**Crystals of three elements and their density, volume per atom and density of states near the Fermi level**

We calculate the density, volume per atom and density of states near the Fermi level of 14 crystals of three elements with LDA in Quantum ESPRESSO, and the following table reports the results. Unlike the other columns, the mean atomic mass requires no calculation, since the formula determines it.

```json
[
  {"crystal": "GaFe2As (P2_1)", "density (g/cm³)": 9.027, "volume per atom (Å³)": 11.8, "mean atomic mass (u)": 64.1, "DOS within 0.2 eV of the Fermi level (states/eV per atom)": 1.06},
  {"crystal": "TiTaCo6 (P4/mmm)", "density (g/cm³)": 11.084, "volume per atom (Å³)": 10.9, "mean atomic mass (u)": 72.8, "DOS within 0.2 eV of the Fermi level (states/eV per atom)": 1.04},
  {"crystal": "MgNi3C (Pm-3m)", "density (g/cm³)": 6.770, "volume per atom (Å³)": 10.4, "mean atomic mass (u)": 42.5, "DOS within 0.2 eV of the Fermi level (states/eV per atom)": 0.84},
  {"crystal": "Al2CoRu (P2_1)", "density (g/cm³)": 7.113, "volume per atom (Å³)": 12.5, "mean atomic mass (u)": 53.5, "DOS within 0.2 eV of the Fermi level (states/eV per atom)": 0.76},
  {"crystal": "BeCuS2 (P-4m2)", "density (g/cm³)": 3.801, "volume per atom (Å³)": 14.9, "mean atomic mass (u)": 34.2, "DOS within 0.2 eV of the Fermi level (states/eV per atom)": 0.51},
  {"crystal": "TiAl3N4 (P-43m)", "density (g/cm³)": 3.620, "volume per atom (Å³)": 10.6, "mean atomic mass (u)": 23.1, "DOS within 0.2 eV of the Fermi level (states/eV per atom)": 0.47},
  {"crystal": "MgNiSb (half-Heusler)", "density (g/cm³)": 6.468, "volume per atom (Å³)": 17.5, "mean atomic mass (u)": 68.3, "DOS within 0.2 eV of the Fermi level (states/eV per atom)": 0.45},
  {"crystal": "Y3PbC (Pm-3m)", "density (g/cm³)": 7.243, "volume per atom (Å³)": 22.3, "mean atomic mass (u)": 97.2, "DOS within 0.2 eV of the Fermi level (states/eV per atom)": 0.43},
  {"crystal": "HgPtPb (Imma)", "density (g/cm³)": 15.857, "volume per atom (Å³)": 21.0, "mean atomic mass (u)": 201.0, "DOS within 0.2 eV of the Fermi level (states/eV per atom)": 0.41},
  {"crystal": "Hf5CN4 (R-3m)", "density (g/cm³)": 14.099, "volume per atom (Å³)": 11.3, "mean atomic mass (u)": 96.0, "DOS within 0.2 eV of the Fermi level (states/eV per atom)": 0.28},
  {"crystal": "Pd2GeSn (Pmn2_1)", "density (g/cm³)": 9.900, "volume per atom (Å³)": 16.9, "mean atomic mass (u)": 101.0, "DOS within 0.2 eV of the Fermi level (states/eV per atom)": 0.24},
  {"crystal": "Ti4C3N (Pm-3m)", "density (g/cm³)": 5.269, "volume per atom (Å³)": 9.5, "mean atomic mass (u)": 30.2, "DOS within 0.2 eV of the Fermi level (states/eV per atom)": 0.22},
  {"crystal": "Ba2CuO3 (Immm)", "density (g/cm³)": 6.593, "volume per atom (Å³)": 16.2, "mean atomic mass (u)": 64.4, "DOS within 0.2 eV of the Fermi level (states/eV per atom)": 0.11},
  {"crystal": "SiGeSn2 (Pmm2)", "density (g/cm³)": 5.228, "volume per atom (Å³)": 26.9, "mean atomic mass (u)": 84.5, "DOS within 0.2 eV of the Fermi level (states/eV per atom)": 0.06}
]
```

The table shows a general tendency for the volume per atom to rise as the mean atomic mass rises. Compare TiTaCo6 with BeCuS2. The mean atomic mass of TiTaCo6 is higher (72.8 u against 34.2 u), while its volume per atom is smaller (10.9 Å³ against 14.9 Å³).